**Elastic constant C12, elastic constant C33 and density across crystals of space group P4/mmm that contain tin**

For 10 crystals of space group P4/mmm that contain tin I calculated the elastic constant C12, elastic constant C33 and density with SevenNet-0, using SevenNet 0.13.0, and collected the results below.

| crystal | C12 (GPa) | C33 (GPa) | density (g/cm³) |
|---|---|---|---|
| Ca2TaSnO6 | 132.30 | 304 | 5.9 |
| BaAl2SnO6 | 184.97 | 283 | 6.0 |
| Zr2SnPbO6 | 96.75 | 295 | 6.8 |
| Sr2TaSnO6 | 58.70 | 257 | 6.8 |
| ZnCdSn2O4 | 103.70 | 141 | 6.9 |
| Ba2TaSnO6 | 59.55 | 152 | 7.5 |
| LuYSn6 | 60.70 | 61 | 7.8 |
| PrLuSn6 | 56.80 | 63 | 8.0 |
| Mn6InSnC2 | 150.76 | 255 | 8.1 |
| CeLuSn6 | 52.63 | 65 | 8.2 |

The elastic constant C33 runs from 61 GPa for LuYSn6 up to 304 GPa for Ca2TaSnO6. Density and elastic constant C33 tend to move in opposite directions here. The crystals with a higher density mostly show a lower elastic constant C33. This does not hold for Mn6InSnC2 and ZnCdSn2O4, though: the density of Mn6InSnC2 is higher (8.1 g/cm³ compared with 6.9 g/cm³), yet its elastic constant C33 is higher than that of ZnCdSn2O4 (255 GPa compared with 141 GPa). Mean elastic constant C33: 63 GPa for the 3 crystals that contain lutetium, 241 GPa for all others.